## Computed lattice parameter c and mean nearest-neighbour distance for crystals of space group I4/m that contain nitrogen

The following table presents calculated values of the lattice parameter c and mean nearest-neighbour distance for 15 crystals of space group I4/m that contain nitrogen. The calculations were performed in MACE 0.3.16 with MACE-MPA-0. Unlike the other columns, the mean atomic mass is not calculated but is determined by the formula alone.

| crystal | mean atomic mass (u) | c (Å) | mean nearest-neighbour distance (Å) |
|---|---|---|---|
| Hf5CN4 | 96 | 4.5398 | 2.255 |
| ZrW4N5 | 90 | 4.3441 | 2.123 |
| ZrHf4N5 | 88 | 4.5503 | 2.243 |
| VW4N5 | 86 | 4.2578 | 2.092 |
| Hf4CrN5 | 84 | 4.4938 | 2.203 |
| Zr4HfN5 | 61 | 4.5946 | 2.270 |
| Zr5CN4 | 52 | 4.6160 | 2.293 |
| HfTi4N5 | 44 | 4.3158 | 2.117 |
| Sc4InN5 | 36 | 4.5485 | 2.214 |
| ZrTi4N5 | 35 | 4.3424 | 2.099 |
| YSc4N5 | 34 | 4.6169 | 2.234 |
| Sc4GaN5 | 32 | 4.4844 | 2.211 |
| Sc5PN4 | 31 | 4.7454 | 2.195 |
| Ti5CN4 | 31 | 4.2455 | 2.112 |
| Sc4AlN5 | 28 | 4.4581 | 2.170 |

Of the crystals in the table, Sc5PN4 has the largest lattice parameter c (4.7454 Å) and Ti5CN4 the smallest (4.2455 Å). A tendency can be observed for the mean nearest-neighbour distance to be larger in crystals whose lattice parameter c is larger, though not without exceptions. Sc5PN4 departs from this tendency: its lattice parameter c is larger than that of Hf5CN4 (4.7454 Å against 4.5398 Å), yet its mean nearest-neighbour distance is smaller (2.195 Å against 2.255 Å). The lattice parameter c does not vary monotonically along Ti5CN4 4.2455 Å, Zr5CN4 4.6160 Å, Hf5CN4 4.5398 Å, although only one element descends a group in this series.